Calculated mean nearest-neighbour distance and elastic constant C33 for crystals that contain tellurium

The values in the following table are the mean nearest-neighbour distance and elastic constant C33 of 10 crystals that contain tellurium. I obtained them from SevenNet-0 calculations carried out in SevenNet.

| crystal | structure | mean nearest-neighbour distance (Å) | C33 (GPa) |
|---|---|---|---|
| Lu5Sc3Te | P-62m | 3.15 | 79 |
| Eu2TeSe | R-3m | 3.15 | 59 |
| MnCuTe2 | R-3m | 2.78 | 87 |
| Cd2TeSe | R3m | 2.74 | 59 |
| CuSbTe2 | P-4m2 | 2.69 | 56 |
| FeNiTe2 | P-3m1 | 2.62 | 158 |
| Zn3Te2Se | P3m1 | 2.59 | 80 |
| Zn3TeS2 | P3m1 | 2.41 | 102 |
| TiPbTeO2 | P4/mmm | 2.36 | 109 |
| MoTeO6 | P4mm | 1.87 | 272 |

A larger mean nearest-neighbour distance mostly goes with a lower elastic constant C33 in this table. Lu5Sc3Te has a larger mean nearest-neighbour distance than CuSbTe2 (3.15 Å against 2.69 Å), yet its elastic constant C33 is higher: 79 GPa against 56 GPa. Likewise, FeNiTe2 runs against the tendency when set beside Zn3TeS2: its mean nearest-neighbour distance is larger (2.62 Å against 2.41 Å), while its elastic constant C33 is higher (158 GPa against 102 GPa). Among the crystals that contain selenium, 3 in all, the elastic constant C33 averages 66 GPa. The remaining crystals average 123 GPa. No crystal here exceeds the elastic constant C33 of MoTeO6, which is 272 GPa, and none falls below that of CuSbTe2, which is 56 GPa.